Below are the mean nearest-neighbour distance, maximum atomic spin moment and density of 10 crystals that contain oxygen, as calculated using PBEsol+U in VASP.

| crystal | structure | mean nearest-neighbour distance (Å) | max. spin moment of an atom (μB) | density (g/cm³) |
|---|---|---|---|---|
| NaGdO2 | I4_1/amd | 2.32 | 6.85 | 6.248 |
| MnGeO3 | R3c | 1.93 | 4.63 | 5.761 |
| BaMnO3 | P6_3/mmc | 2.10 | 3.05 | 5.892 |
| SrMnO3 | P6_3/mmc | 2.07 | 3.04 | 5.117 |
| MnO2 | P4_2nm | 1.88 | 3.02 | 5.135 |
| NdCu2BiSe2O2 | P4mm | 2.39 | 2.85 | 8.264 |
| CoO | R-3m | 2.08 | 2.62 | 7.012 |
| CaY2CrO6 | R-3 | 2.03 | 2.34 | 4.831 |
| CaLa2CrO6 | R-3 | 2.05 | 2.29 | 5.954 |
| Cu2SiO4 | I-42m | 1.73 | 0.73 | 4.586 |

Of the crystals listed, NdCu2BiSe2O2 has the largest mean nearest-neighbour distance (2.39 Å) and Cu2SiO4 the smallest (1.73 Å). There is a general tendency for the mean nearest-neighbour distance to be larger where the density is higher.

This does not hold for every pair. MnGeO3 has the higher density (5.761 g/cm³ against 5.117 g/cm³ for SrMnO3), yet its mean nearest-neighbour distance is smaller: 1.93 Å against 2.07 Å. MnO2 and CaY2CrO6 are a further exception: MnO2 has the higher density (5.135 g/cm³ against 4.831 g/cm³), yet its mean nearest-neighbour distance, at 1.88 Å, is smaller than that of CaY2CrO6 at 2.03 Å.